The table below lists the volume per atom, minimum optical phonon frequency and formation energy of 8 crystals of space group I-42m, all calculated with MACE-MPA-0 in MACE 0.3.16.

```json
[
  {"crystal": "AlNi2AgTe4", "volume per atom (Å³)": 27.3, "min. optical phonon at Γ (cm⁻¹)": 53, "formation energy (eV/atom)": -0.18},
  {"crystal": "ZrAu4S4", "volume per atom (Å³)": 23.1, "min. optical phonon at Γ (cm⁻¹)": -36, "formation energy (eV/atom)": -0.30},
  {"crystal": "HfAu4S4", "volume per atom (Å³)": 23.0, "min. optical phonon at Γ (cm⁻¹)": -40, "formation energy (eV/atom)": -0.30},
  {"crystal": "CaIn2Se4", "volume per atom (Å³)": 32.9, "min. optical phonon at Γ (cm⁻¹)": 53, "formation energy (eV/atom)": -0.90},
  {"crystal": "Cs3NbO8", "volume per atom (Å³)": 20.0, "min. optical phonon at Γ (cm⁻¹)": 49, "formation energy (eV/atom)": -1.54},
  {"crystal": "LiHf2BiO6", "volume per atom (Å³)": 13.3, "min. optical phonon at Γ (cm⁻¹)": -221, "formation energy (eV/atom)": -2.77},
  {"crystal": "BaZrAl2O6", "volume per atom (Å³)": 11.2, "min. optical phonon at Γ (cm⁻¹)": -241, "formation energy (eV/atom)": -3.00},
  {"crystal": "LaScAl2O6", "volume per atom (Å³)": 10.4, "min. optical phonon at Γ (cm⁻¹)": -224, "formation energy (eV/atom)": -3.34}
]
```

Looking at volume per atom and formation energy side by side, most crystals with a larger volume per atom also show a higher formation energy. One exception is CaIn2Se4. Its volume per atom is larger than that of ZrAu4S4 (32.9 Å³ against 23.1 Å³), yet its formation energy is lower (−0.90 eV/atom against −0.30 eV/atom). Of all entries, LaScAl2O6 has the lowest formation energy and AlNi2AgTe4 the highest, at −3.34 eV/atom and −0.18 eV/atom respectively. Averaged over the 4 crystals that contain oxygen, the formation energy is −2.66 eV/atom. For the remaining crystals it is −0.42 eV/atom. The phonon frequencies are listed below. Any negative number here marks an imaginary frequency, which shows that the structure is unstable in this form.